Listed below are the volume per atom and linear thermal expansion coefficient at 300 K of 7 crystals of space group P-43m. All values were calculated with PBEsol in VASP 6.6.1.

\begin{tabular}{lrr}
\hline
crystal & volume per atom (Å³) & linear thermal expansion at 300 K (×10⁻⁶/K) \\
\hline
Na5Li3Te4 & 28.5 & 27.7 \\
NbCu3Te4 & 25.2 & 11.9 \\
Mg4Ag4BiSb3 & 23.0 & 16.4 \\
In4P3N & 22.6 & 4.3 \\
GaB3As4 & 15.7 & 5.0 \\
GaB3P4 & 13.5 & 3.7 \\
GaB3N4 & 7.1 & 2.8 \\
\hline
\end{tabular}

Na5Li3Te4 has the largest linear thermal expansion coefficient at 300 K in the table (27.7 ×10⁻⁶/K), and GaB3N4 has the smallest linear thermal expansion coefficient at 300 K (2.8 ×10⁻⁶/K). Where the volume per atom is larger, the linear thermal expansion coefficient at 300 K is mostly larger as well. One exception is NbCu3Te4, whose volume per atom (25.2 Å³) is larger than that of Mg4Ag4BiSb3 (23.0 Å³) while its linear thermal expansion coefficient at 300 K (11.9 ×10⁻⁶/K) is smaller than that of Mg4Ag4BiSb3 (16.4 ×10⁻⁶/K). Nearly equal volume per atom does not imply similar linear thermal expansion coefficient at 300 K: Mg4Ag4BiSb3 and In4P3N have 23.0 Å³ and 22.6 Å³, but 16.4 ×10⁻⁶/K and 4.3 ×10⁻⁶/K. For the 3 crystals that contain boron, the mean linear thermal expansion coefficient at 300 K is 3.8 ×10⁻⁶/K, compared with 15.1 ×10⁻⁶/K for the rest.